**Gap between filled and empty levels and substitution energy for a set of point defects in crystals that contain oxygen**

Below are 14 point defects in crystals that contain oxygen. Their gap between filled and empty levels and substitution energy were calculated using HSE06 as implemented in VASP 6.6.1.

```
crystal   crystal structure                      defect  gap between filled and empty levels (eV)  substitution energy (eV)
SnO2                   Pbcn  Cd-doped, cell of 24 atoms                                       0.9                       6.7
MgWO4                  P2/c  Se-doped, cell of 24 atoms                                       3.0                       5.2
ZrO2                 P2_1/c  Si-doped, cell of 24 atoms                                       1.8                       9.7
LaVO4                P2_1/c   S-doped, cell of 24 atoms                                       4.1                       3.4
TaNO                   C2/m  Bi-doped, cell of 48 atoms                                       2.5                       7.7
TiAl2O5                Cmcm  Se-doped, cell of 48 atoms                                       3.4                       5.8
Y2O3                   C2/m  Lu-doped, cell of 30 atoms                                       5.6                       0.2
Al4Bi2O9               Pbam  Sb-doped, cell of 30 atoms                                       4.0                      -0.3
AlCuO2             P6_3/mmc  As-doped, cell of 32 atoms                                       2.5                       7.7
AlAgO2             P6_3/mmc  Tl-doped, cell of 32 atoms                                       2.5                       8.4
SrSiO3     cubic perovskite  Ba-doped, cell of 40 atoms                                       4.6                       1.4
LiC2O2                 C2/m  Si-doped, cell of 50 atoms                                       3.0                      -0.2
SiO2                 P6_322   H-doped, cell of 36 atoms                                       2.3                       7.0
Ta2O5                  C2/c  Ir-doped, cell of 28 atoms                                       1.7                       9.1
```

Of these crystals, Lu-doped Y2O3 has the largest gap between filled and empty levels, at 5.6 eV, whilst Cd-doped SnO2 has the smallest gap between filled and empty levels, at 0.9 eV. On the whole, the substitution energy is lower where the gap between filled and empty levels is larger. One exception is Tl-doped AlAgO2, whose gap between filled and empty levels of 2.5 eV is larger than the 0.9 eV of Cd-doped SnO2, whilst its substitution energy, 8.4 eV, is higher than 6.7 eV.

All defects are neutral, with energies given for atoms exchanged with the pure elements.